The following table holds 12 crystals with the wurtzite structure. For each of them the volume per atom and lattice parameter c were calculated with PET-MAD-S 1.6, and the program used was UPET 0.3.1.

```json
[
  {"crystal": "LiI", "volume per atom (Å³)": 32.628, "c (Å)": 7.353},
  {"crystal": "GaN", "volume per atom (Å³)": 11.371, "c (Å)": 5.186},
  {"crystal": "CdS", "volume per atom (Å³)": 25.352, "c (Å)": 6.737},
  {"crystal": "LiF", "volume per atom (Å³)": 9.881, "c (Å)": 4.746},
  {"crystal": "GaGe", "volume per atom (Å³)": 22.599, "c (Å)": 7.218},
  {"crystal": "CdAs", "volume per atom (Å³)": 26.967, "c (Å)": 7.748},
  {"crystal": "VN", "volume per atom (Å³)": 10.657, "c (Å)": 5.369},
  {"crystal": "LiCl", "volume per atom (Å³)": 20.498, "c (Å)": 6.283},
  {"crystal": "AgBr", "volume per atom (Å³)": 30.428, "c (Å)": 7.042},
  {"crystal": "MgO", "volume per atom (Å³)": 11.793, "c (Å)": 5.015},
  {"crystal": "WP", "volume per atom (Å³)": 16.220, "c (Å)": 8.085},
  {"crystal": "GeS", "volume per atom (Å³)": 24.694, "c (Å)": 5.458}
]
```

As a rule of thumb, a larger lattice parameter c goes with a larger volume per atom in this table, with some exceptions. WP and CdS go against this. Although WP has the larger lattice parameter c of the two (8.085 Å and 6.737 Å), its volume per atom of 16.220 Å³ is smaller than the 25.352 Å³ of CdS. VN and GeS have nearly the same lattice parameter c, 5.369 Å and 5.458 Å, but clearly different volumes per atom: 10.657 Å³ and 24.694 Å³. Of all the crystals in the table, LiI has the largest volume per atom, 32.628 Å³, and LiF the smallest, 9.881 Å³.